Using Quantum ESPRESSO, the defect formation energy and density of states near the Fermi level of the 14 nickel vacancies in crystals that contain silicon collected in this table were computed with PBEsol.

```
crystal	crystal structure	defect	defect formation energy (eV)	DOS within 0.4 eV of the Fermi level (states/eV per atom)
NiMoSi	half-Heusler	Ni vacancy, cell of 23 atoms	-1.5	0.934
NaLaNi4Si2	P-6m2	Ni vacancy (site 2 of 2), cell of 31 atoms	0.7	0.635
HfCoNiSi2	C2/m	Ni vacancy, cell of 29 atoms	1.3	0.584
TiNiSi2	P4/mmm	Ni vacancy, cell of 31 atoms	1.1	0.474
Ni2Si	Pnma	Ni vacancy (site 1 of 2), cell of 23 atoms	0.4	0.418
TiNiSi4	R-3m	Ni vacancy, cell of 23 atoms	2.1	0.391
NiSi	P2_13	Ni vacancy, cell of 31 atoms	1.2	0.375
Co3NiSi4	R3	Ni vacancy, cell of 31 atoms	1.3	0.348
NiPdSi4	R-3m	Ni vacancy, cell of 23 atoms	2.3	0.323
CoNi3Si8	Cmmm	Ni vacancy (site 2 of 2), cell of 23 atoms	2.6	0.254
Ni3RuSi8	Pm-3m	Ni vacancy, cell of 23 atoms	2.4	0.251
CoNiSi4	P4/mmm	Ni vacancy, cell of 23 atoms	2.7	0.239
Be4NiSi	F-43m	Ni vacancy, cell of 23 atoms	2.4	0.229
CoNi2Si6	Immm	Ni vacancy, cell of 35 atoms	2.6	0.214
```

Across the table, the defect formation energy ranges from −1.5 eV for the Ni vacancy in NiMoSi to 2.7 eV for the Ni vacancy in CoNiSi4. Moving to entries with a higher defect formation energy, one usually finds that the density of states near the Fermi level is lower. An exception is the Ni vacancy in HfCoNiSi2: its defect formation energy (1.3 eV) is higher than that of the Ni vacancy in Ni2Si (0.4 eV), yet its density of states near the Fermi level, 0.584 states/eV per atom, is higher than that of the Ni vacancy in Ni2Si (0.418 states/eV per atom).

For each defect, the energy refers to a neutral defect and to atoms exchanged with the pure elements.